### Mean nearest-neighbour distance and electron affinity across films that contain gallium

We ran PBE in VASP on 12 films that contain gallium. What came out is the mean nearest-neighbour distance and electron affinity you see in the table.

| crystal | crystal structure | film | mean nearest-neighbour distance (Å) | electron affinity (eV) |
|---|---|---|---|---|
| GaAl3N4(010) | Cm | 6.3 Å | 1.839 | 3.372 |
| Ga2InSb2As(11-20) | P3m1 | 4.4 Å | 2.585 | 3.818 |
| AlGa2N3(010) | Imm2 | 14.3 Å | 1.907 | 3.875 |
| Ga2In3As2P3(100) | Imm2 | 4.1 Å | 2.450 | 3.918 |
| GaCuS2(110) | I-42d | 7.6 Å | 2.252 | 3.988 |
| Al3Ga2Sb5(11-20) | R3m | 8.8 Å | 2.683 | 3.993 |
| GaIn2As3(11-20) | P3m1 | 8.6 Å | 2.568 | 4.068 |
| AlGa2Sb2As(100) | Imm2 | 4.3 Å | 2.548 | 4.097 |
| AlGaSbAs(010) | Cm | 6.3 Å | 2.528 | 4.481 |
| AlGaInAs3(11-20) | P3m1 | 6.2 Å | 2.504 | 4.665 |
| Al2GaAsP2(010) | Imm2 | 5.9 Å | 2.384 | 4.916 |
| Ga2O3(100) | – | 12 Å, Ga at the surface | 1.888 | 5.053 |

What about the mean nearest-neighbour distance and the electron affinity? In this table I don't see a clear link between them.